A table of density and net spin moment per atom for crystals that contain hafnium

The table below lists the density and net spin moment per atom of 10 crystals that contain hafnium, all calculated with PBEsol in VASP.

| crystal | structure | density (g/cm³) | net moment per atom (μB) |
|---|---|---|---|
| HfMn5O6 | P-6 | 7.000 | 1.633 |
| Hf2CrN3 | C2/m | 12.016 | 0.188 |
| Zr4HfVN6 | Pm | 8.355 | 0.069 |
| HfMn2 | P6_3/mmc | 11.864 | 0.196 |
| HfTi2NbO8 | Cmmm | 6.112 | 0.065 |
| HfVO4 | Cmmm | 7.356 | 0.167 |
| HfCoNiSi2 | P4_2/mmc | 8.933 | 0.070 |
| HfTi2MoO8 | C222 | 5.612 | 0.159 |
| SrHfFe2O6 | R32 | 7.434 | 0.594 |
| HfTi2VO8 | C2/m | 5.886 | 0.083 |

Looking down the column, Hf2CrN3 has the highest density in the table (12.016 g/cm³), while HfTi2MoO8 has the lowest (5.612 g/cm³). A first guess might be that density and net spin moment per atom go together, but in this table they show no clear relation. If we average separately, the 6 crystals that contain oxygen reach a mean density of 6.567 g/cm³, and the rest reach 10.292 g/cm³.